Formation energy and effective electron mass across a set of crystals that contain germanium

For 8 crystals that contain germanium the table gives formation energy and effective electron mass. The numbers were calculated with PBE, run in Quantum ESPRESSO 7.5. The formula alone gives the mean atomic mass. It does not depend on the calculations.

| crystal | structure | mean atomic mass (u) | formation energy (eV/atom) | electron mass (mₑ) |
|---|---|---|---|---|
| GeSnTeSe | R3m | 99 | -0.2585 | 0.354 |
| Li2ZnGe2O6 | P2 | 29 | -1.7314 | 0.424 |
| Sc2GeTe2Se2 | Imm2 | 82 | -0.9687 | 0.442 |
| K2Hg3Ge2Te8 | C2 | 123 | -0.3163 | 0.494 |
| GeSeS | Cc | 61 | -0.3015 | 0.366 |
| ZrHfGe2O8 | Cm | 45 | -2.4446 | 0.564 |
| Si3GeO8 | C2 | 24 | -2.4867 | 0.620 |
| ZrHfGe2O8 | P2 | 45 | -2.4134 | 0.640 |

As the effective electron mass goes up, the formation energy mostly goes down. K2Hg3Ge2Te8 breaks this: its effective electron mass is larger than that of Li2ZnGe2O6, 0.494 mₑ against 0.424 mₑ, yet its formation energy is higher, -0.3163 eV/atom against -1.7314 eV/atom. The 3 crystals that contain selenium have a mean effective electron mass of 0.387 mₑ. For the others it is 0.548 mₑ.